**Calculated distance to the site's neighbours, change in volume per atom and maximum gap near the Fermi level for cadmium-doped crystals**

The unnamed code was used to calculate distance to the site's neighbours, change in volume per atom and maximum gap near the Fermi level at the PBE level for 15 cadmium-doped crystals, and the table reports the values obtained.

```
crystal     crystal structure                                                               defect  mean distance to neighbours (Å)  change in volume (%)  max. gap near the Fermi level (eV)
GaInP2                    R3m                                           Cd-doped, cell of 28 atoms                             2.53                -0.380                                0.49
AlInP2                    R3m                                           Cd-doped, cell of 52 atoms                             2.54                -0.183                                1.33
Sc3In2N5                 C2/m                                           Cd-doped, cell of 30 atoms                             2.39                 0.329                                1.70
EuY2Se4                 I-42d                                           Cd-doped, cell of 28 atoms                             3.11                 0.643                                0.58
Al2Os                  I4/mmm  Cd-doped, −1.6% biaxial strain in the (001) plane, cell of 48 atoms                             2.85                 0.777                                0.27
GaAlP2                  P-4m2                                           Cd-doped, cell of 32 atoms                             2.52                 1.270                                1.50
AlGa3As2P2                 Cm                                           Cd-doped, cell of 32 atoms                             2.56                 1.285                                0.87
ZnTe              zinc blende                                           Cd-doped, cell of 32 atoms                             2.83                 1.318                                1.03
Sc3GaO6                   R-3                                           Cd-doped, cell of 40 atoms                             2.25                 2.085                                3.98
CuInS2               P6_3/mmc                                           Cd-doped, cell of 32 atoms                             2.33                 2.139                                0.50
MgZn3Hg2S6                 Cm                                           Cd-doped, cell of 24 atoms                             2.53                 2.192                                0.96
Li2TaNbO6                  R3                                           Cd-doped, cell of 40 atoms                             2.36                 2.770                                3.12
ZnSb2O4              P4_2/mbc                                           Cd-doped, cell of 28 atoms                             2.30                 3.807                                2.69
LaYAl2O6                 Imm2                                           Cd-doped, cell of 40 atoms                             2.17                 4.447                                3.94
LiSiNO                 Pca2_1                                           Cd-doped, cell of 32 atoms                             2.32                 5.088                                2.97
```

The largest distance to the site's neighbours in the table belongs to Cd-doped EuY2Se4 (3.11 Å), the smallest to Cd-doped LaYAl2O6 (2.17 Å). In general, where the maximum gap near the Fermi level is larger, the distance to the site's neighbours is smaller. Compare Cd-doped AlInP2 (maximum gap near the Fermi level 1.33 eV, distance to the site's neighbours 2.54 Å) with Cd-doped CuInS2 (maximum gap near the Fermi level 0.50 eV, distance to the site's neighbours 2.33 Å). Here the crystal with the larger maximum gap near the Fermi level has the larger distance to the site's neighbours. Splitting the table into the 5 crystals that contain oxygen and the remainder gives mean distances to the site's neighbours of 2.28 Å and 2.62 Å, respectively.